Density, minimum optical phonon frequency and elastic constant C11 for a set of crystals that contain magnesium

For 10 crystals that contain magnesium, the table gives density, minimum optical phonon frequency and elastic constant C11. The values come from rigid-ion Morse calculations that I run in LAMMPS.

```
crystal,density (g/cm³),min. optical phonon at Γ (cm⁻¹),C11 (GPa)
MgO (wurtzite),2.77,160,171.6
Mg2GeO4 (I-42d),3.56,117,118.1
MgTiO3 (cubic perovskite),3.61,-168,295.1
Mg4GeSnO8 (P3m1),4.14,-99,114.3
MgZnO2 (R3m),4.25,112,203.1
Mg3Co5O8 (P3m1),4.28,47,170.4
MgTi2CoO6 (R3),4.31,166,319.9
Mg2TiSnO6 (R3),4.70,190,305.0
MgZn4O5 (R3m),5.17,55,216.3
MgZn4O5 (R-3m),6.64,95,338.4
```

On the whole, the elastic constant C11 rises with the density: where the density is higher, the elastic constant C11 tends to be higher too. Against this tendency, Mg4GeSnO8 has a higher density than MgO (4.14 g/cm³ against 2.77 g/cm³) and yet a lower elastic constant C11 (114.3 GPa against 171.6 GPa). In this table, a negative frequency stands for an imaginary one. Wherever a negative value shows up, the structure is not stable in this form.